Listed below are the density, mean nearest-neighbour distance, band gap and lattice parameter b of 15 crystals of space group I2_12_12_1 that contain selenium, as calculated with PBEsol using GPAW.

```
crystal   density (g/cm³)  mean nearest-neighbour distance (Å)  band gap (eV)   b (Å)
SiSeS               3.272                               2.1976            2.3  5.7379
GeSeS               4.057                               2.2871            1.6  5.7736
AlAgSeS             4.575                               2.3631            1.5  5.8433
InCuSeS             5.362                               2.3680            0.0  5.6266
GaCuSeS             5.049                               2.3178            0.4  5.4584
LiGaSeS             3.603                               2.3670            2.5  5.8076
CuBSeS              5.079                               2.0553            1.5  5.2127
ZnCdSeS             5.136                               2.4123            1.0  5.6925
Zn2HgSe3            7.210                               2.5095            0.0  6.9277
MgZnSeS             3.708                               2.3956            2.1  5.6728
AlAgTeSe            5.275                               2.5277            0.9  6.1752
ZnGeSeC             5.717                               2.1012            0.0  5.1016
GaAgSeS             5.271                               2.3895            0.6  5.8784
GaAuTeSe            7.288                               2.5507            0.0  6.0810
LiInSeS             4.008                               2.4697            1.9  5.9035
```

The mean nearest-neighbour distances and lattice parameters b in the table are broadly correlated: crystals with a larger mean nearest-neighbour distance mostly show a larger lattice parameter b. This trend is not followed by InCuSeS and GeSeS. For InCuSeS, the mean nearest-neighbour distance is 2.3680 Å and the lattice parameter b is 5.6266 Å, while for GeSeS they are 2.2871 Å and 5.7736 Å. Thus the mean nearest-neighbour distance of InCuSeS is larger, but its lattice parameter b is smaller. An additional case in which the trend is not obeyed is given by ZnCdSeS and AlAgSeS. Of the two, the larger mean nearest-neighbour distance is found for ZnCdSeS, at 2.4123 Å versus 2.3631 Å, while the lattice parameter b of ZnCdSeS is smaller, at 5.6925 Å versus 5.8433 Å. With 2.5507 Å, GaAuTeSe has the largest mean nearest-neighbour distance of all crystals in the table, whereas the mean nearest-neighbour distance of CuBSeS is smallest, at 2.0553 Å.

The calculations do not establish that each of these crystals can be made, and several are known only as hypothetical structures.